Electronic permittivity, bulk modulus and lattice parameter c of crystals with the wurtzite structure

The table lists the electronic permittivity, bulk modulus and lattice parameter c of 7 crystals with the wurtzite structure, calculated with r2SCAN in the unnamed plane-wave code.

| crystal | electronic relative permittivity | bulk modulus (GPa) | c (Å) |
|---|---|---|---|
| CdS | 5.40 | 60.4 | 6.766 |
| ZnSe | 6.30 | 65.0 | 6.573 |
| ZnS | 5.38 | 78.2 | 6.245 |
| AlP | 7.38 | 90.4 | 6.353 |
| MgO | 2.82 | 120.8 | 5.032 |
| GaN | 5.42 | 197.0 | 5.184 |
| AlN | 4.20 | 210.5 | 4.978 |

When we move to crystals whose bulk modulus is higher, the lattice parameter c mostly becomes smaller. AlP runs against this tendency: its bulk modulus is higher than that of ZnS (90.4 GPa against 78.2 GPa), yet its lattice parameter c is larger (6.353 Å against 6.245 Å). The bulk modulus ranges from 60.4 GPa for CdS to 210.5 GPa for AlN.